# Computed maximum zone-centre phonon frequency without LO shift, Debye temperature, Young's modulus and elastic constant C11 of selected crystals of three elements

For each of 18 crystals of three elements, the table lists the maximum zone-centre phonon frequency without LO shift, Debye temperature, Young's modulus and elastic constant C11. These are computed values, obtained with SevenNet-0 as implemented in SevenNet.

| crystal | structure | max. phonon at Γ, no LO shift (cm⁻¹) | elastic Debye temperature (K) | Young's modulus (GPa) | C11 (GPa) |
|---|---|---|---|---|---|
| Hf3VC4 | Pm-3m | 654 | 527.3 | 370.85 | 551.97 |
| HfGeO4 | P-42_1m | 789 | 532.3 | 257.07 | 255.60 |
| Mg3ZnO4 | Pm-3m | 467 | 675.0 | 206.84 | 234.84 |
| GeSn2N4 | R3m | 705 | 470.9 | 194.30 | 277.64 |
| Si3PbC4 | R3m | 965 | 476.0 | 164.80 | 381.22 |
| Zr2SN | R-3m | 371 | 408.3 | 152.53 | 238.59 |
| TaCo2Rh | P4/mmm | 224 | 293.9 | 149.72 | 304.43 |
| Co2CuPd | P4mm | 241 | 335.5 | 139.86 | 248.26 |
| Fe3Co2Pd | P-3m1 | 275 | 351.3 | 139.50 | 227.76 |
| Ca3SeO2 | P-3m1 | 377 | 411.1 | 95.37 | 113.41 |
| Ge4Te3Se | Pm-3m | 83 | 274.7 | 91.02 | 169.03 |
| Ca2ZnO3 | P-6m2 | 540 | 403.9 | 84.83 | 117.61 |
| Al7Sb2P5 | R3m | 421 | 354.9 | 73.69 | 114.95 |
| Zn3HgO4 | P3m1 | 533 | 268.4 | 70.90 | 144.25 |
| LaAuSi | I4_1md | 284 | 182.9 | 57.77 | 113.22 |
| AlInS3 | R-3 | 341 | 253.3 | 45.84 | 120.90 |
| Co4NiSi10 | R-3m | 389 | 248.1 | 42.15 | 181.34 |
| Cd2SbBr | P3m1 | 177 | 112.7 | 16.79 | 44.05 |

Crystals with a higher Debye temperature mostly have a higher maximum zone-centre phonon frequency without LO shift as well. Compare Zr2SN with Zn3HgO4. The Debye temperature of Zr2SN is higher (408.3 K against 268.4 K), while its maximum zone-centre phonon frequency without LO shift is lower (371 cm⁻¹ against 533 cm⁻¹), contrary to the tendency.